PW91 calculations in GPAW 26.7.0 supplied the densities of states near the Fermi level of the 18 crystals of three elements in the following table. Geometries were taken from a prior relaxation with PBE. Mean atomic masses were obtained from the formulae rather than computed.

| crystal | DOS within 0.2 eV of the Fermi level (states/eV per atom) | mean atomic mass (u) |
|---|---|---|
| MgNiBi (half-Heusler) | 0.50 | 97 |
| HfNbO4 (P-4m2) | 0.66 | 56 |
| Ba6NaSc (P-6m2) | 1.98 | 111 |
| NbVN2 (P3m1) | 0.57 | 43 |
| Al6Co2Pt (P4/mmm) | 0.51 | 53 |
| TiRh4W (F-43m) | 1.57 | 107 |
| InPd5As (P4/mmm) | 0.18 | 103 |
| Co2NiSi6 (P-3m1) | 0.23 | 38 |
| CdIBr (P4/nmm) | 0.14 | 106 |
| ZrTiSi2 (Cmmm) | 0.56 | 49 |
| Hf3NbN4 (Pm-3m) | 0.40 | 86 |
| TiWSi4 (F222) | 0.33 | 57 |
| Ta2NbC3 (P-6) | 0.67 | 82 |
| In2CO (R-3m) | 0.20 | 64 |
| Pt2SiGe (Pmc2_1) | 0.25 | 123 |
| HfPtSi2 (Pmn2_1) | 0.30 | 107 |
| MgSnN2 (R-3m) | 0.20 | 43 |
| Cu3Ag3Sn2 (Pm) | 0.25 | 94 |

Ba6NaSc shows the highest density of states near the Fermi level in the table (1.98 states/eV per atom), CdIBr the lowest (0.14 states/eV per atom). Between mean atomic mass and density of states near the Fermi level the table reveals no consistent trend.